# Lattice parameter a and density for a set of crystals of space group P6/mmm that contain oxygen

Calculations with MACE-MPA-0 in MACE supply the lattice parameter a and density of 6 crystals of space group P6/mmm that contain oxygen, and these values make up the table below. It should be kept in mind that the mean atomic mass follows from the formula alone and is not a computed result.

```
crystal	mean atomic mass (u)	a (Å)	density (g/cm³)
Lu2O3	79.6	5.87	7.7
La2O3	65.2	6.37	4.7
Y2O3	45.2	5.98	3.9
Cs2Zn3N2O	63.2	6.31	3.6
Sc2O3	27.6	5.60	3.0
KAl4IO6	30.8	5.79	2.4
```

Of the crystals in the table, La2O3 has the largest lattice parameter a, at 6.37 Å, and Sc2O3 the smallest, at 5.60 Å. On the whole, crystals with a higher mean atomic mass also have a larger lattice parameter a. One exception is Lu2O3. Its mean atomic mass of 79.6 u exceeds the 63.2 u of Cs2Zn3N2O, while its lattice parameter a, at 5.87 Å, is smaller than that of Cs2Zn3N2O, at 6.31 Å.